**Calculated maximum zone-centre phonon frequency without LO shift, density and volume per atom for crystals that contain gallium**

Using the unnamed code with PBEsol, we calculated the maximum zone-centre phonon frequency without LO shift, density and volume per atom for 9 crystals that contain gallium. The table shows what came out.

```
crystal      structure  max. phonon at Γ, no LO shift (cm⁻¹)  density (g/cm³)  volume per atom (Å³)
Ga2InC2         I4/mmm                                   451            6.975                  13.2
AlGaBiN           Pmm2                                   729            6.849                  19.4
Ti2Ga6C          Fm-3m                                   307            6.493                  14.9
Ga3SbN2         Cmc2_1                                   578            6.411                  15.5
Ga2Ge           I4/mcm                                   185            6.226                  18.9
Ga2In4As3N3       P3m1                                   573            6.110                  19.6
AlGa2InAs4        Amm2                                   348            5.017                  24.0
Al2GaB2As5        Imm2                                   604            4.599                  18.8
GaAlP2           I-42d                                   439            3.245                  20.3
```

AlGa2InAs4 has the largest volume per atom here, 24.0 Å³, while Ga2InC2 has the smallest volume per atom, 13.2 Å³. Crystals with a larger volume per atom mostly have a lower density. AlGaBiN and Ga3SbN2 go against this. Although AlGaBiN has the larger volume per atom of the two, 19.4 Å³ against 15.5 Å³, its density is higher, 6.849 g/cm³ against 6.411 g/cm³. Because density equals the mean atomic mass over the volume per atom, a crystal with more room per atom can still be the denser one if its atoms are heavy enough. This is what happens for AlGaBiN, whose atoms average 79.9 u, against 59.8 u for Ga3SbN2. A similar volume per atom does not mean a similar density: Ga2Ge has 18.9 Å³ and Al2GaB2As5 has 18.8 Å³, but their densities are 6.226 g/cm³ and 4.599 g/cm³.